**Table of electron affinity, band gap and ionisation energy for films that contain scandium**

The table below gives the electron affinity, band gap and ionisation energy of 8 films that contain scandium, as calculated with LDA in CP2K. Structural relaxation preceded these calculations and was carried out with r2SCAN.

| crystal | crystal structure | film | electron affinity (eV) | band gap (eV) | ionisation energy (eV) |
|---|---|---|---|---|---|
| ScGaO3(001) | Pnma | 5.0 Å | 4.05 | 2.846 | 6.897 |
| ScOF(010) | P2_1/c | 7.7 Å | 1.29 | 2.890 | 4.177 |
| ScAl2InN4(11-20) | P3m1 | 5.0 Å | 3.90 | 0.967 | 4.867 |
| Cs2ScCoBr6(10-10) | P-3m1 | 19.7 Å | 2.67 | 0.554 | 3.226 |
| ScInO3(0001) | R-3 | 9.6 Å | 3.89 | 2.819 | 6.706 |
| YScInN3(110) | I4mm | 9.4 Å | 3.23 | 0.836 | 4.065 |
| ScAlN2(110) | P4/mmm | 10.7 Å | 2.73 | 1.193 | 3.927 |
| Sc3AlN4(010) | C2/m | 7.7 Å | 3.22 | 0.547 | 3.768 |

- At the upper end of the range in band gap stands ScOF(010), with 2.890 eV. At the lower end stands Sc3AlN4(010), with 0.547 eV.
- In general, a larger band gap is accompanied by a higher ionisation energy, though the relation is not strict.
- An exception is found in ScOF(010) and ScInO3(0001). The band gap of ScOF(010) is larger (2.890 eV against 2.819 eV), but its ionisation energy, at 4.177 eV, is lower than that of ScInO3(0001), at 6.706 eV.
- With respect to band gap, ScGaO3(001) and ScOF(010) are almost alike, at 2.846 eV and 2.890 eV. With respect to ionisation energy, they are not: 6.897 eV against 4.177 eV.